We consider 8 crystals that contain gallium. Their elastic constant C11, elastic constant C12, longitudinal speed of sound and minimum direct gap were calculated at the vdW-DF-C09 level with SIESTA 5.4.2 and are listed in the table.

```
crystal         structure  C11 (GPa)  C12 (GPa)  longitudinal speed of sound (km/s)  minimum direct gap (eV)
LuGaO3   cubic perovskite     361.00      116.0                                6.17                      3.7
YGaO3    cubic perovskite     358.20      112.0                                7.41                      3.4
AlGaSe5               I-4      64.70        1.9                                3.63                      1.7
GaP              wurtzite     153.57       51.4                                5.97                      1.3
GaBP2                 R3m     209.15       50.7                                7.59                      1.2
GaBP2                P3m1     208.34       49.1                                7.53                      1.0
GaAlAs2               R3m     130.62       42.6                                5.29                      0.8
GaAlSb2               R3m      97.05       33.2                                4.38                      0.3
```

In general, the elastic constant C11 is higher where the longitudinal speed of sound is higher, with some exceptions. An example that departs from the trend is GaBP2 (R3m). Its longitudinal speed of sound of 7.59 km/s lies above the 6.17 km/s of LuGaO3, yet its elastic constant C11 is lower: 209.15 GPa against 361.00 GPa. Taking only the 3 crystals that contain aluminium, the mean longitudinal speed of sound comes to 4.43 km/s. Over all other entries it is 6.93 km/s.